## The volume per atom, elastic constant C12 and lattice parameter c of crystals of space group P4/m

This table gives calculated values of the volume per atom, elastic constant C12 and lattice parameter c for 13 crystals of space group P4/m, with every calculation done in the unnamed plane-wave code at the PBEsol level.

```
crystal   volume per atom (Å³)  C12 (GPa)  c (Å)
ReMoS6                  20.180       61.1   4.56
Ta2Al3                  16.063       94.7   4.07
Ta2Ga3                  15.851       99.6   3.98
Ta2In3                  19.513      100.6   4.52
Li2TiWO6                10.510      104.3   3.81
Li2WPbO6                11.966      105.4   3.96
Li2NbVO6                10.329      107.6   3.82
Li2ZrWO6                11.579      109.2   3.94
Li2WSiO6                 9.456      109.6   3.75
Li2HfWO6                11.470      110.1   3.94
Li2WGeO6                10.093      112.2   3.79
Li2WSnO6                11.239      113.3   3.89
Ti4NbRu5                14.400      178.8   3.06
```

In most cases, the crystals with a higher elastic constant C12 are the ones whose lattice parameter c is smaller, so the two properties tend to change in opposite directions. Not all crystals fit this pattern, as the case of Li2HfWO6 and Li2TiWO6 shows: the elastic constant C12 of Li2HfWO6 is higher (110.1 GPa against 104.3 GPa), while its lattice parameter c is larger (3.94 Å against 3.81 Å).

The same kind of deviation also appears for Li2WSnO6 and Li2WSiO6. Although Li2WSnO6 has the higher elastic constant C12, with 113.3 GPa compared to 109.6 GPa for Li2WSiO6, its lattice parameter c is larger, at 3.89 Å against 3.75 Å. Moving down the group in Li2WSiO6 109.6 GPa, Li2WGeO6 112.2 GPa, Li2WSnO6 113.3 GPa, Li2WPbO6 105.4 GPa, where only one element is varied, the elastic constant C12 does not follow a consistent direction.